We calculated the ionisation energy, minimum direct gap and electron affinity of 15 films with (100) faces with HSE06 in VASP. The table reports the results. The structures used here come from an earlier relaxation with PBE.

| crystal | crystal structure | film | ionisation energy (eV) | minimum direct gap (eV) | electron affinity (eV) |
|---|---|---|---|---|---|
| GeSnO4(100) | P-42_1m | 4.7 Å | 9.685 | 4.2 | 5.55 |
| Ga3Sb2As(100) | Imm2 | 8.6 Å | 5.068 | 1.6 | 3.70 |
| TaAs(100) | I4_1md | 3.5 Å | 5.142 | 0.5 | 4.65 |
| Ga2BAs3(100) | Imm2 | 7.6 Å | 5.348 | 1.3 | 4.08 |
| SnO2(100) | rutile | 7.2 Å | 9.054 | 3.2 | 6.20 |
| ZrHfO4(100) | Cmmm | 10.3 Å | 8.023 | 4.2 | 3.87 |
| SiO2(100) | P4_12_12 | 10.2 Å | 8.293 | 3.8 | 4.50 |
| HfTiO4(100) | P2_1 | 9.9 Å | 8.305 | 3.9 | 4.43 |
| CdSO4(100) | Pmn2_1 | 13.2 Å | 8.912 | 4.9 | 4.27 |
| TiSiO4(100) | Cmmm | 9.4 Å | 8.580 | 2.1 | 6.49 |
| Al2AsP(100) | P-4m2 | 17.9 Å | 5.935 | 2.1 | 4.21 |
| Al5AsP4(100) | I-4 | 8.8 Å | 5.649 | 1.5 | 4.46 |
| Si3GeSn2(100) | Imm2 | 6.2 Å, H-capped | 4.968 | 1.6 | 3.38 |
| SrBiBrO2(100) | Cmcm | 5.9 Å | 7.120 | 3.6 | 3.55 |
| K2PdAs2(100) | Cmcm | 6.6 Å | 2.493 | 1.3 | 1.16 |

- The electron affinity is largest for TiSiO4(100) (6.49 eV). It is smallest for K2PdAs2(100) (1.16 eV).
- On the whole, the crystals with the higher ionisation energy are also those with the larger electron affinity.
- ZrHfO4(100) and TaAs(100) form an exception. The ionisation energy of ZrHfO4(100) (8.023 eV) is higher than that of TaAs(100) (5.142 eV). Even so, the electron affinity of ZrHfO4(100) (3.87 eV) is smaller than that of TaAs(100) (4.65 eV).
- For the 8 crystals that contain oxygen, the mean electron affinity is 4.86 eV. It is 3.66 eV for all other crystals.